This table summarises the band gaps of 16 crystals that contain oxygen. The values are not measured but were calculated with AM05 in Quantum ESPRESSO 7.5. Prior to these calculations, all structures were relaxed with PBE. The column of mean atomic mass is obtained from the formula of each crystal rather than from the calculations.

```
crystal	structure	band gap (eV)	mean atomic mass (u)
YAlO3	cubic perovskite	2.79	32.8
NiAs2O6	P-31m	0.66	33.8
YScO3	P3m1	3.59	36.4
SiGeSn2O8	I-4	1.21	38.8
CuO	P4_2/mmc	0.00	39.8
Li2NbBiO6	R-3	1.21	41.2
VInS2O2	Cmmm	0.00	43.6
LaLuAl2O6	R32	4.89	46.4
SrRuO3	cubic perovskite	0.00	47.3
ScTaO4	P-4m2	2.57	48.3
HgSO4	F-43m	1.37	49.4
KZr2BiO6	Pmm2	3.23	52.7
LuScIn2O6	P-3m1	1.91	54.6
ZrHfO4	Pc	3.75	55.6
La2SnPbO6	I4/m	1.28	70.0
NbPb2BiO6	P4/mmm	0.00	81.2
```

The mean atomic mass and the band gap show no discernible correlation here. For LaLuAl2O6 and SrRuO3 the mean atomic mass is practically the same (46.4 u and 47.3 u), whereas the band gap is not (4.89 eV and 0.00 eV).

Measured band gaps are usually larger than those obtained with AM05.